**Worked example: volumes per atom of crystals of four elements**

For this exercise we calculated the volumes per atom of 12 crystals of four elements with PBE+D4, using CP2K, and collected the results in the table. Unlike the other values, the mean atomic mass needs no calculation beyond the formula.

```
crystal      structure  mean atomic mass (u)  volume per atom (Å³)
CuPH2O2           C2/m                  21.4                 11.55
RbKMg2F6         Fm-3m                  28.7                 13.84
Cs2KAgF6         Fm-3m                  52.7                 20.42
Cs2RbAgF6        Fm-3m                  57.3                 21.66
Rb3K3Ag2O2        Pmmm                  62.1                 33.23
Ga3InAs2P2          Pm                  67.0                 22.89
Li4Te6CO         P-62m                  68.4                 22.53
GaIn6As5P2         R3m                  85.4                 27.07
Al3Ga4InSb8        R3m                  90.5                 29.75
In4TeSeS2          R3m                  91.2                 29.05
NaBiTeO         P4/nmm                  93.9                 22.76
GaTlTeSe           R3m                 120.2                 29.89
```

No crystal in the table exceeds Rb3K3Ag2O2 in volume per atom (33.23 Å³), and none falls below CuPH2O2 (11.55 Å³). Crystals with a higher mean atomic mass mostly have a larger volume per atom as well, although this is a tendency rather than a strict rule. Compare NaBiTeO with Rb3K3Ag2O2. Although NaBiTeO has the higher mean atomic mass of the two (93.9 u against 62.1 u), its volume per atom of 22.76 Å³ is smaller than the 33.23 Å³ of Rb3K3Ag2O2.